For 20 crystals that contain molybdenum, the table gives the volume per atom and Debye temperature as calculated with MACE-MPA-0. The calculations were run in MACE.

```
crystal            structure  volume per atom (Å³)  elastic Debye temperature (K)
VCrMo2N4               P-3m1                  9.37                            749
VMo2N3                Cmc2_1                  9.65                            683
FeCo2Mo3B3              Amm2                 10.17                            576
NbMoN2                  Imm2                 10.46                            647
CrNi6Mo                 Pmm2                 11.59                            477
Hf3MoC4                Pm-3m                 11.96                            606
TiCo8Mo3               P-4m2                 12.19                            418
Li3ScMo2As2O14           P-1                 12.53                            437
HfWMoC2                  R3m                 12.54                            403
Cu5Mo                   R-3c                 12.67                            325
NbMoSiC                 P3m1                 13.02                            430
MnMo2Si              Heusler                 13.40                            321
W2MoTeO12                 P1                 14.08                            495
FePt2Mo                 Pmmm                 14.75                            380
Mo3SiGe5                  C2                 15.09                            489
TiIr2Mo5               P-4m2                 15.20                            313
Ti2Mo5                  C2/m                 15.87                            405
Zr2TiMoSi4                Pm                 16.06                            526
TaMo2              CdI2 type                 16.44                            371
PtMoSi          half-Heusler                 16.89                            176
```

Of all the crystals here, PtMoSi has the largest volume per atom (16.89 Å³), while VCrMo2N4 has the smallest (9.37 Å³). There is a general tendency for the Debye temperature to fall as the volume per atom rises, though not in every case. Compare Zr2TiMoSi4 and HfWMoC2: the volume per atom is larger for Zr2TiMoSi4 (16.06 Å³, against 12.54 Å³), but the Debye temperature is higher (526 K, against 403 K). If you separate the 3 crystals that contain nitrogen from the others, the mean volume per atom comes to 9.83 Å³ for them and 13.79 Å³ for the rest.